# The density, mean nearest-neighbour distance and minimum direct gap of crystals of two elements from calculation

We calculated the density, mean nearest-neighbour distance and minimum direct gap of 8 crystals of two elements with SCAN+rVV10 in VASP. The table collects the results. Unlike the other columns, the mean atomic mass follows directly from the formula.

```
crystal  structure  density (g/cm³)  mean nearest-neighbour distance (Å)  minimum direct gap (eV)  mean atomic mass (u)
PtO2     CdI2 type             11.1                               2.0251                      2.4                  75.7
LaN       P6_3/mmc              6.0                               2.4686                      0.6                  76.5
BaO       P6_3/mmc              5.2                               2.6061                      2.4                  76.7
NiO2     CdI2 type              5.2                               1.8584                      1.6                  30.2
Te2C          Cmce              4.5                               1.9162                      0.8                  89.1
BN           P-6m2              2.4                               1.4422                      5.0                  12.4
BN        P6_3/mmc              2.4                               1.4423                      5.1                  12.4
CS2         rutile              1.6                               1.5434                      3.1                  25.4
```

The crystals with a higher mean atomic mass mostly have a smaller minimum direct gap. Compared with NiO2, BaO has the higher mean atomic mass (76.7 u against 30.2 u), yet its minimum direct gap is larger, at 2.4 eV against 1.6 eV. The mean minimum direct gap is 3.6 eV for the 3 crystals that contain nitrogen and 2.1 eV for the others.